This data set lists the maximum shift of a host atom, maximum gap near the Fermi level and outward shift of the neighbours of 8 point defects in crystals that contain tellurium, all calculated with r2SCAN+D3(BJ) in VASP.

```
crystal      crystal structure                                             defect  max. shift of a host atom (Å)  max. gap near the Fermi level (eV)  mean outward shift of neighbours (Å)
Mo4Te3SeS4                  Pm  Se-on-Te antisite (site 3 of 3), cell of 24 atoms                            0.0                                0.87                                   0.0
Sb6Te6Se2S                  Cm                 S-on-Se antisite, cell of 30 atoms                            0.1                                0.74                                   0.0
BiSbTeSe2                  R3m                Te-on-Bi antisite, cell of 35 atoms                            0.1                                0.70                                  -0.1
W2TeSe2S                  P3m1                       Te vacancy, cell of 23 atoms                            0.2                                0.66                                  -0.1
ScSb3Te4Se2                 Pm         Te vacancy (site 2 of 4), cell of 29 atoms                            0.4                                0.57                                  -0.1
Sb4Te3Se3                   P1         Sb vacancy (site 2 of 4), cell of 29 atoms                            0.3                                0.50                                   0.0
Ga8Te2Se3S3                 P1         Te vacancy (site 2 of 2), cell of 31 atoms                            0.4                                0.46                                  -0.3
Sb6Te8Se                    Cm         Te vacancy (site 4 of 5), cell of 29 atoms                            0.3                                0.30                                  -0.1
```

The maximum gaps near the Fermi level and maximum shifts of a host atom in the table broadly move in opposite directions, so that a crystal with a larger maximum gap near the Fermi level usually has a smaller maximum shift of a host atom. An example that runs the other way is the Te vacancy in ScSb3Te4Se2, whose maximum gap near the Fermi level of 0.57 eV is larger than the 0.30 eV of the Te vacancy in Sb6Te8Se, while its maximum shift of a host atom, 0.4 Å, is larger than the 0.3 Å found for the Te vacancy in Sb6Te8Se.